Point defects in crystals that contain tin: density of states near the Fermi level and outward shift of the neighbours

We report calculated density of states near the Fermi level and outward shift of the neighbours for 8 point defects in crystals that contain tin. Calculations used PBE in Quantum ESPRESSO.

```json
[
  {"crystal": "Si2Ge5Sn", "crystal structure": "R3m", "defect": "Ge vacancy (site 2 of 5), cell of 31 atoms", "DOS within 0.4 eV of the Fermi level (states/eV per atom)": 0.186, "mean outward shift of neighbours (Å)": -0.599},
  {"crystal": "SiSn", "crystal structure": "R3m", "defect": "Si vacancy (next to 1 Si and 3 Sn), cell of 31 atoms", "DOS within 0.4 eV of the Fermi level (states/eV per atom)": 0.212, "mean outward shift of neighbours (Å)": -0.320},
  {"crystal": "TiSnSeS3", "crystal structure": "Ima2", "defect": "Sn vacancy, cell of 23 atoms", "DOS within 0.4 eV of the Fermi level (states/eV per atom)": 0.241, "mean outward shift of neighbours (Å)": -0.330},
  {"crystal": "SiGe4Sn3", "crystal structure": "P3m1", "defect": "Sn vacancy (site 1 of 3), cell of 31 atoms", "DOS within 0.4 eV of the Fermi level (states/eV per atom)": 0.272, "mean outward shift of neighbours (Å)": -0.552},
  {"crystal": "LiScSn", "crystal structure": "half-Heusler", "defect": "Sn-on-Sc antisite, cell of 24 atoms", "DOS within 0.4 eV of the Fermi level (states/eV per atom)": 0.291, "mean outward shift of neighbours (Å)": -0.108},
  {"crystal": "GeSn", "crystal structure": "zinc blende", "defect": "Sn vacancy, cell of 31 atoms", "DOS within 0.4 eV of the Fermi level (states/eV per atom)": 0.326, "mean outward shift of neighbours (Å)": -0.506},
  {"crystal": "MnAuSn", "crystal structure": "half-Heusler", "defect": "Sn-on-Mn antisite, cell of 24 atoms", "DOS within 0.4 eV of the Fermi level (states/eV per atom)": 0.328, "mean outward shift of neighbours (Å)": 0.049},
  {"crystal": "SnP", "crystal structure": "rock salt", "defect": "Sn vacancy, cell of 31 atoms", "DOS within 0.4 eV of the Fermi level (states/eV per atom)": 0.375, "mean outward shift of neighbours (Å)": 0.096}
]
```

Crystals with a larger outward shift of the neighbours tend to have a higher density of states near the Fermi level. For the Si vacancy in SiSn and the Sn vacancy in SiGe4Sn3 the trend does not hold: the Si vacancy in SiSn has the larger outward shift of the neighbours (-0.320 Å, -0.552 Å for the Sn vacancy in SiGe4Sn3), and its density of states near the Fermi level of 0.212 states/eV per atom is lower than the 0.272 states/eV per atom of the Sn vacancy in SiGe4Sn3.

The outward shift of the neighbours ranges from -0.599 Å for the Ge vacancy in Si2Ge5Sn to 0.096 Å for the Sn vacancy in SnP. Averaged over the 3 crystals that contain germanium, the outward shift of the neighbours is -0.552 Å. The other crystals average -0.123 Å.